Density of states near the Fermi level and maximum shift of a host atom for a set of nitrogen vacancies

The table below lists the density of states near the Fermi level and maximum shift of a host atom of 11 nitrogen vacancies. All values were calculated with PBEsol in VASP.

```
crystal,crystal structure,defect,DOS within 0.4 eV of the Fermi level (states/eV per atom),max. shift of a host atom (Å)
ScZr2CN2,P3m1,"N vacancy (next to 6 Zr), cell of 23 atoms",0.22,0.1
Zr3HfCN3,R3m,"N vacancy (site 1 of 3), cell of 31 atoms",0.27,0.1
Ti5CN4,R-3m,"N vacancy (site 2 of 2), cell of 39 atoms",0.38,0.1
ScN,rock salt,"N vacancy, cell of 31 atoms",0.15,0.1
HfN,NiAs type,"N vacancy, +1% biaxial strain in the (0001) plane, cell of 35 atoms",0.26,0.1
ZrHf3CN3,Pmm2,"N vacancy (site 2 of 3), cell of 31 atoms",0.30,0.1
W2MoN3,P-6m2,"N vacancy (next to 3 Mo and 3 W), cell of 23 atoms",0.45,0.1
YSc5N6,P-3m1,"N vacancy (site 3 of 3), cell of 35 atoms",0.14,0.1
Mo2AlN,P6_3/mmc,"N vacancy, cell of 31 atoms",0.68,0.1
Sc2InBiN4,P4/mmm,"N vacancy (next to 2 In and 4 Sc), cell of 31 atoms",0.24,0.2
Ga2CuSiN4,P-6m2,"N vacancy (next to 3 Cu), cell of 31 atoms",0.29,0.3
```

The density of states near the Fermi level and the maximum shift of a host atom do not appear to be related in any clear way for these crystals. Averaged over the 4 crystals that contain scandium, the density of states near the Fermi level is 0.19 states/eV per atom. For the remaining crystals the mean is 0.38 states/eV per atom.